## Crystals that contain germanium, calculated density, mean nearest-neighbour distance, formation energy and maximum atomic spin moment

Below are density, mean nearest-neighbour distance, formation energy and maximum atomic spin moment of 12 crystals that contain germanium. All values were calculated with PBEsol in VASP.

| crystal | structure | density (g/cm³) | mean nearest-neighbour distance (Å) | formation energy (eV/atom) | max. spin moment of an atom (μB) |
|---|---|---|---|---|---|
| VGe2Pb | P4/mmm | 7.3 | 2.60 | 0.516 | 1.504 |
| FeGe2Te2Se | P3m1 | 6.7 | 2.75 | 0.032 | 2.848 |
| Hf3Fe3GePb2 | P-6 | 12.6 | 2.57 | -0.121 | 1.732 |
| CrCoGe | P6_3/mmc | 8.6 | 2.39 | -0.126 | 1.628 |
| Fe6Si2GeSn3 | P-6m2 | 7.6 | 2.45 | -0.139 | 1.407 |
| MnRuGe | P6_3/mmc | 9.6 | 2.48 | -0.140 | 2.599 |
| NbFe6Ge6 | P6/mmm | 8.6 | 2.47 | -0.254 | 1.347 |
| Mn2AlCo4Ge | P4/mmm | 8.2 | 2.44 | -0.330 | 2.804 |
| Co6Si5Ge | Pmm2 | 7.0 | 2.34 | -0.453 | 0.413 |
| Eu2AgGe | Heusler | 8.2 | 3.17 | -0.539 | 6.500 |
| MgCuGeSnO6 | R3 | 5.9 | 1.96 | -1.695 | 0.619 |
| HfV2GeO8 | P-4m2 | 6.8 | 1.90 | -2.352 | 0.988 |

Crystals with a larger maximum atomic spin moment mostly have a larger mean nearest-neighbour distance, with some exceptions. One exception: the maximum atomic spin moment of Mn2AlCo4Ge is larger than that of VGe2Pb, 2.804 μB against 1.504 μB, yet its mean nearest-neighbour distance, 2.44 Å, is smaller than 2.60 Å. Likewise, CrCoGe has a larger maximum atomic spin moment than NbFe6Ge6 (1.628 μB vs. 1.347 μB) but a smaller mean nearest-neighbour distance (2.39 Å vs. 2.47 Å).